# Results for crystals with the fluorite structure: lattice parameter a, elastic constant C44 and elastic constant C11

The following table lists 10 crystals with the fluorite structure together with their lattice parameter a, elastic constant C44 and elastic constant C11, values that were obtained from PBEsol calculations carried out in Quantum ESPRESSO 7.5.

```
crystal	a (Å)	C44 (GPa)	C11 (GPa)
BaBr2	7.612	7.8	48.85
SrBr2	7.303	6.9	63.37
TiAl2	6.146	7.3	87.84
CaH2	5.363	30.4	94.78
BaF2	6.153	26.3	95.06
SrF2	5.757	31.7	125.73
CaF2	5.418	33.3	166.81
CdF2	5.381	20.9	183.28
MgF2	4.937	12.2	279.69
HfO2	5.021	72.7	592.16
```

- Within this set, BaBr2 has the largest lattice parameter a, at 7.612 Å, whereas MgF2 has the smallest lattice parameter a, at 4.937 Å.
- Broadly speaking, the elastic constant C11 falls as the lattice parameter a rises in this set, so that crystals with a larger lattice parameter a mostly show a lower elastic constant C11.
- An exception can be seen in SrF2 compared with CaH2, since SrF2 has a larger lattice parameter a (5.757 Å as opposed to 5.363 Å) but a higher elastic constant C11 (125.73 GPa as opposed to 94.78 GPa).
- A close match in lattice parameter a does not guarantee a similar elastic constant C11: MgF2 and HfO2, with 4.937 Å and 5.021 Å, have an elastic constant C11 of 279.69 GPa and 592.16 GPa respectively.